This table holds 13 crystals with the antifluorite structure. For each one it gives the longitudinal speed of sound and elastic constant C12, as calculated with MACE-MPA-0 in MACE.

```json
[
  {"crystal": "Li2Se", "longitudinal speed of sound (km/s)": 5.1, "C12 (GPa)": 20.15},
  {"crystal": "Mg2Ge", "longitudinal speed of sound (km/s)": 5.6, "C12 (GPa)": 27.36},
  {"crystal": "Li2O", "longitudinal speed of sound (km/s)": 9.1, "C12 (GPa)": 30.63},
  {"crystal": "Ga2Au", "longitudinal speed of sound (km/s)": 3.0, "C12 (GPa)": 61.42},
  {"crystal": "Al2Cu", "longitudinal speed of sound (km/s)": 6.5, "C12 (GPa)": 68.29},
  {"crystal": "Cd2Pt", "longitudinal speed of sound (km/s)": 3.0, "C12 (GPa)": 68.78},
  {"crystal": "Al2Ni", "longitudinal speed of sound (km/s)": 6.6, "C12 (GPa)": 76.06},
  {"crystal": "Al2Co", "longitudinal speed of sound (km/s)": 6.4, "C12 (GPa)": 79.91},
  {"crystal": "Al2Pt", "longitudinal speed of sound (km/s)": 4.6, "C12 (GPa)": 99.71},
  {"crystal": "Pd2Si", "longitudinal speed of sound (km/s)": 4.8, "C12 (GPa)": 104.13},
  {"crystal": "Rh2Bi", "longitudinal speed of sound (km/s)": 3.7, "C12 (GPa)": 119.53},
  {"crystal": "Co2P", "longitudinal speed of sound (km/s)": 6.9, "C12 (GPa)": 120.11},
  {"crystal": "Ir2P", "longitudinal speed of sound (km/s)": 5.2, "C12 (GPa)": 149.11}
]
```

The elastic constant C12 ranges from 20.15 GPa for Li2Se to 149.11 GPa for Ir2P. No clear pattern connects the elastic constant C12 with the longitudinal speed of sound in this table. Rh2Bi and Co2P are close in elastic constant C12, with 119.53 GPa and 120.11 GPa. In longitudinal speed of sound they are far apart, at 3.7 km/s and 6.9 km/s.